Listed below are the longitudinal speed of sound and lattice parameter b of 12 crystals of space group Pnma that contain silicon. All values were calculated at the r2SCAN level, with VASP 6.6.1 used throughout.

```
crystal	longitudinal speed of sound (km/s)	b (Å)
HfWSi	5.3	3.495
ZrMoSi	6.8	3.530
PtSi	4.9	3.612
TiSi	8.3	3.635
ZrSi	7.1	3.794
ZrNiSi	6.9	3.801
TaPtSi	4.9	3.804
NbPtSi	5.5	3.819
HfPtSi	5.1	3.882
ZrPdSi	6.3	3.900
ZrPtSi	5.7	3.914
HfRuSi	5.6	4.060
```

The lattice parameter b and the longitudinal speed of sound appear to be unrelated within this set. For ZrNiSi and NbPtSi, the lattice parameter b is nearly identical (3.801 Å and 3.819 Å), but the longitudinal speed of sound differs markedly (6.9 km/s and 5.5 km/s).